# Table: elastic constant C44 and shear modulus for crystals that contain sulfur

Each row of the table is one of 12 crystals that contain sulfur. The elastic constant C44 and shear modulus are given for each. The calculations used PET-OMat-S and were run in UPET 0.3.1.

| crystal | C44 (GPa) | shear modulus (GPa) |
|---|---|---|
| Hg8Te3Se4S (P3m1) | 11.3 | 13.07 |
| Mg6TeSeS4 (P3m1) | 14.0 | 16.81 |
| Na6SeS2 (I4/mmm) | 14.1 | 14.57 |
| Cd5Hg3SeS7 (R3m) | 14.8 | 16.95 |
| Mg5Zn3Se7S (R3m) | 15.7 | 19.31 |
| Na2LiCuS2 (P-6m2) | 17.1 | 23.77 |
| Mg2ZnCdS4 (P3m1) | 18.3 | 20.63 |
| AuIrS2 (R-3m) | 19.0 | 35.34 |
| AlCdSbS (R3m) | 19.1 | 22.10 |
| CdZnS2 (P3m1) | 20.8 | 23.30 |
| Mg2Zn4SeS5 (P3m1) | 21.4 | 25.62 |
| Zn2HgSe2S (I-4m2) | 34.1 | 23.80 |

In this set, AuIrS2 has the highest shear modulus: 35.34 GPa. Hg8Te3Se4S lies at the other end, with 13.07 GPa. A rough rule holds in this set. A higher shear modulus tends to come with a higher elastic constant C44. Treat it as a tendency only. Not every pair follows the trend. For Na2LiCuS2 the shear modulus is 23.77 GPa and the elastic constant C44 is 17.1 GPa. For AlCdSbS they are 22.10 GPa and 19.1 GPa. So Na2LiCuS2 has the higher shear modulus, but its elastic constant C44 is lower. Look also at AuIrS2 and CdZnS2. Here AuIrS2 has the higher shear modulus of the two, with 35.34 GPa against 23.30 GPa. Still, its elastic constant C44 of 19.0 GPa is lower than the 20.8 GPa found for CdZnS2. The mean shear modulus is 18.59 GPa for the 7 crystals that contain selenium. It is 25.03 GPa for the others in the table.